**Computed minimum optical phonon frequency, Debye temperature and entropy at 298 K of crystals that contain silicon**

This table gives calculated values of the minimum optical phonon frequency, Debye temperature and entropy at 298 K for 15 crystals that contain silicon. All values come from r2SCAN calculations run in VASP 6.6.1.

| crystal | structure | min. optical phonon at Γ (cm⁻¹) | elastic Debye temperature (K) | entropy at 298 K (J/(K·mol of atoms)) |
|---|---|---|---|---|
| Cu2HgSiS4 | I-42m | 45 | 302 | 31.9 |
| CdSiAsP | I2_12_12_1 | 59 | 342 | 29.7 |
| PtIrSi | half-Heusler | 189 | 345 | 29.4 |
| PtRhSi | half-Heusler | 213 | 359 | 28.3 |
| HfWSi | Pnma | 100 | 390 | 29.0 |
| HfRuSi | Pnma | 95 | 401 | 29.3 |
| MgSiAsP | I2_12_12_1 | 104 | 408 | 25.0 |
| ZrMoSi | Pnma | 132 | 503 | 25.2 |
| ZrSi | Cmcm | 160 | 525 | 23.8 |
| WSi2 | P6_222 | 161 | 565 | 22.1 |
| SiO2 | P3_221 | 133 | 573 | 13.9 |
| Si2SnPbO8 | Cmmm | 90 | 630 | 15.0 |
| MoSi2 | P6_222 | 199 | 707 | 19.9 |
| Si3SnO8 | Pmmm | 150 | 911 | 11.5 |
| TiSi3O8 | Pmmm | 164 | 1060 | 10.2 |

With 31.9 J/(K·mol of atoms), the entropy at 298 K of Cu2HgSiS4 is the highest in this table. The entropy at 298 K of TiSi3O8, 10.2 J/(K·mol of atoms), is the lowest. As a tendency, a crystal with a higher Debye temperature has a lower entropy at 298 K.

Not every pair fits. Take HfRuSi (Debye temperature 401 K, entropy at 298 K 29.3 J/(K·mol of atoms)) and PtRhSi (Debye temperature 359 K, entropy at 298 K 28.3 J/(K·mol of atoms)): HfRuSi has the higher Debye temperature, yet its entropy at 298 K is higher. On average, the entropy at 298 K is 12.7 J/(K·mol of atoms) for the 4 crystals that contain oxygen. For the remaining crystals it is 26.7 J/(K·mol of atoms).

Whether all of these crystals can be made is not something these calculations can show. Some exist only as computed structures.